Listing of density of states near the Fermi level and work function for films that contain barium

Runs with WC in Quantum ESPRESSO 7.5 give the density of states near the Fermi level and work function of 8 films that contain barium shown below. The geometries are those relaxed beforehand with PBEsol.

```
crystal,crystal structure,film,DOS within 0.2 eV of the Fermi level (states/eV per atom),work function (eV)
BaCu4As2(10-10),R-3m,6.0 Å,0.347,3.3
Ba2SiGe(010),Amm2,10.0 Å,0.751,2.7
BaRu2AsP(101),–,"8 Å, P at the surface",0.823,4.0
BaNi2AsP(100),I4mm,7.9 Å,0.838,3.7
BaNi2As2(100),I4/mmm,8.2 Å,0.851,3.7
BaRu2As2(101),–,"8 Å, As at the surface",0.950,4.2
BaRu2BiAs(101),–,"8 Å, Bi at the surface",0.970,4.2
BaRu2SbAs(101),–,"8 Å, Sb at the surface",1.010,4.4
```

Of all entries, BaCu4As2(10-10) shows the lowest density of states near the Fermi level, 0.347 states/eV per atom, and BaRu2SbAs(101) the highest density of states near the Fermi level, 1.010 states/eV per atom. Across the table, work functions and densities of states near the Fermi level mostly rise together. Compare BaRu2AsP(101) with BaNi2As2(100): the work function of BaRu2AsP(101) is larger at 4.0 eV (against 3.7 eV), but its density of states near the Fermi level of 0.823 states/eV per atom is lower than the 0.851 states/eV per atom of BaNi2As2(100).